### Calculated band gaps of crystals with the rutile structure

This table holds calculated band gaps for 13 crystals with the rutile structure, obtained with LDA in FLEUR MaX-R8.1. Structural relaxation had been done separately, with r2SCAN. The mean atomic mass needed no calculation beyond the formula.

```json
[
  {"crystal": "IrSe2", "band gap (eV)": 0.0, "mean atomic mass (u)": 116.72},
  {"crystal": "TaO2", "band gap (eV)": 0.0, "mean atomic mass (u)": 70.98},
  {"crystal": "MoSe2", "band gap (eV)": 0.0, "mean atomic mass (u)": 84.63},
  {"crystal": "IrS2", "band gap (eV)": 0.0, "mean atomic mass (u)": 85.45},
  {"crystal": "RuO2", "band gap (eV)": 0.0, "mean atomic mass (u)": 44.36},
  {"crystal": "MoO2", "band gap (eV)": 0.0, "mean atomic mass (u)": 42.65},
  {"crystal": "GeO2", "band gap (eV)": 1.7, "mean atomic mass (u)": 34.88},
  {"crystal": "CdCl2", "band gap (eV)": 2.1, "mean atomic mass (u)": 61.10},
  {"crystal": "PbCl2", "band gap (eV)": 2.8, "mean atomic mass (u)": 92.70},
  {"crystal": "MgCl2", "band gap (eV)": 4.3, "mean atomic mass (u)": 31.74},
  {"crystal": "CaCl2", "band gap (eV)": 5.0, "mean atomic mass (u)": 36.99},
  {"crystal": "SiO2", "band gap (eV)": 5.5, "mean atomic mass (u)": 20.03},
  {"crystal": "CaF2", "band gap (eV)": 6.5, "mean atomic mass (u)": 26.02}
]
```

On the whole, the band gap fell as the mean atomic mass rose, though not in every case. PbCl2 and MoO2 went against this. PbCl2 had the higher mean atomic mass, 92.70 u against 42.65 u, but its band gap, 2.8 eV, was larger than the 0.0 eV of MoO2. With LDA, calculated band gaps tend to come out smaller than measured values.